The table lists outward shift of the neighbours, defect formation energy and maximum shift of a host atom for 10 point defects in crystals that contain arsenic, calculated with PET-OMAD-S+D3(BJ) in UPET 0.3.1.

```
crystal       crystal structure                                             defect  mean outward shift of neighbours (Å)  defect formation energy (eV)  max. shift of a host atom (Å)
AlIn5As6                     Cm  As-on-In antisite (site 1 of 5), cell of 36 atoms                                 -0.08                          1.54                          0.104
Ga2SbAs                   P-4m2                As-on-Ga antisite, cell of 32 atoms                                  0.08                          1.49                          0.124
PtSbAs                    P2_13                Pt-on-As antisite, cell of 48 atoms                                  0.04                          1.91                          0.133
Ca3Ag3AsP2                P-62m                       Ag vacancy, cell of 26 atoms                                 -0.03                          0.72                          0.140
Sb2As2Te3Se3                R3m         Sb vacancy (site 1 of 2), cell of 29 atoms                                 -0.15                          1.47                          0.262
AlGa2As3                 Cmc2_1                       Al vacancy, cell of 23 atoms                                 -0.25                          3.54                          0.363
Ga3AlAs4                   P3m1         Ga vacancy (site 3 of 3), cell of 31 atoms                                 -0.23                          3.23                          0.374
Al6As3PN2                  P31m                Al-on-As antisite, cell of 36 atoms                                  0.04                          2.46                          0.475
Al2In3As2P3                  Cm         In vacancy (site 1 of 3), cell of 29 atoms                                 -0.48                          3.53                          0.587
In2AsP                     Pmm2         In vacancy (site 1 of 6), cell of 23 atoms                                 -0.64                          3.43                          0.850
```

In most cases a crystal with a larger maximum shift of a host atom has a smaller outward shift of the neighbours. The Al-on-As antisite in Al6As3PN2 is an exception: its maximum shift of a host atom is larger than that of the Sb vacancy in Sb2As2Te3Se3 (0.475 Å against 0.262 Å), yet its outward shift of the neighbours is larger (0.04 Å against -0.15 Å).

The largest outward shift of the neighbours belongs to the As-on-Ga antisite in Ga2SbAs, at 0.08 Å. The smallest outward shift of the neighbours belongs to the In vacancy in In2AsP, at -0.64 Å. The mean outward shift of the neighbours is -0.40 Å among the 3 crystals that contain indium and -0.07 Å among the others.

All defects are neutral. Their energies are for atoms exchanged with the pure elements.